Results for density and volume per atom of crystals of three elements

For 10 crystals of three elements, the density and volume per atom were calculated with PBEsol in VASP, and the results are collected in the following table. The mean atomic mass given in the table is not a result of the calculations but follows directly from the formula.

| crystal | structure | mean atomic mass (u) | density (g/cm³) | volume per atom (Å³) |
|---|---|---|---|---|
| NaGaS2 | I-42d | 39 | 2.9 | 22.43 |
| Al3GaSe6 | R-3 | 62 | 4.9 | 21.23 |
| InCuSn2 | P-3m1 | 104 | 7.4 | 23.20 |
| MoSiGe | Fdd2 | 66 | 7.7 | 14.06 |
| TaNb5As6 | P-6m2 | 91 | 8.8 | 17.13 |
| CoNiTe2 | R-3m | 93 | 8.9 | 17.49 |
| CoAg2Sn2 | P-6m2 | 102 | 9.3 | 18.31 |
| CoNi2Cu | P2/m | 60 | 9.4 | 10.61 |
| NiCuRu2 | R-3m | 81 | 10.9 | 12.32 |
| W5MoN6 | Imm2 | 92 | 15.1 | 10.08 |

Of all entries, the density of W5MoN6 is the highest, with 15.1 g/cm³. The density of NaGaS2 is the lowest, with 2.9 g/cm³. Crystals with a higher density tend to have a smaller volume per atom. The tendency does not hold for CoAg2Sn2 and MoSiGe. Here CoAg2Sn2 has the higher density (9.3 g/cm³, against 7.7 g/cm³ for MoSiGe), but its volume per atom, 18.31 Å³, is larger than the 14.06 Å³ found for MoSiGe. That CoAg2Sn2 is denser than MoSiGe, although its atoms occupy more volume, is due to the greater mass of its atoms. On average they weigh 102 u, as against 66 u in MoSiGe. For CoAg2Sn2 and CoNi2Cu the density is practically the same, 9.3 g/cm³ against 9.4 g/cm³. The volume per atom, however, is 18.31 Å³ in the one case and 10.61 Å³ in the other.